Density of states near the Fermi level and work function, computed for films with (010) faces that contain germanium

So what's in the table: 8 films with (010) faces that contain germanium, with density of states near the Fermi level and work function for each, worked out using revPBE in SIESTA. All structures had already been relaxed with PBEsol before these calculations.

<table>
<tr><th>crystal</th><th>crystal structure</th><th>film</th><th>DOS within 0.2 eV of the Fermi level (states/eV per atom)</th><th>work function (eV)</th></tr>
<tr><td>CoNiSiGe(010)</td><td>Pmc2_1</td><td>5.8 Å</td><td>0.49</td><td>3.869</td></tr>
<tr><td>PdPtSiGe(010)</td><td>Pmc2_1</td><td>12.2 Å</td><td>0.38</td><td>4.018</td></tr>
<tr><td>PtGe2(010)</td><td>Pnnm</td><td>9.3 Å</td><td>0.58</td><td>4.435</td></tr>
<tr><td>Si4GeC3(010)</td><td>Cm</td><td>4.8 Å</td><td>0.33</td><td>4.804</td></tr>
<tr><td>PtIrSiGe(010)</td><td>P2_1/m</td><td>7.2 Å</td><td>0.46</td><td>4.489</td></tr>
<tr><td>Si4GeC(010)</td><td>Imm2</td><td>5.5 Å</td><td>0.34</td><td>4.592</td></tr>
<tr><td>Pt2SiGe(010)</td><td>P2_1/m</td><td>7.3 Å</td><td>0.38</td><td>4.539</td></tr>
<tr><td>Ni2SiGe(010)</td><td>Pmc2_1</td><td>11.3 Å</td><td>0.49</td><td>3.993</td></tr>
</table>

The highest density of states near the Fermi level in the table belongs to PtGe2(010), at 0.58 states/eV per atom, and the lowest to Si4GeC3(010), at 0.33 states/eV per atom. Crystals with a higher density of states near the Fermi level mostly have a smaller work function. PtGe2(010) and CoNiSiGe(010) don't follow the trend. The density of states near the Fermi level of PtGe2(010) is 0.58 states/eV per atom, that of CoNiSiGe(010) 0.49 states/eV per atom, yet PtGe2(010) has the larger work function: 4.435 eV against 3.869 eV.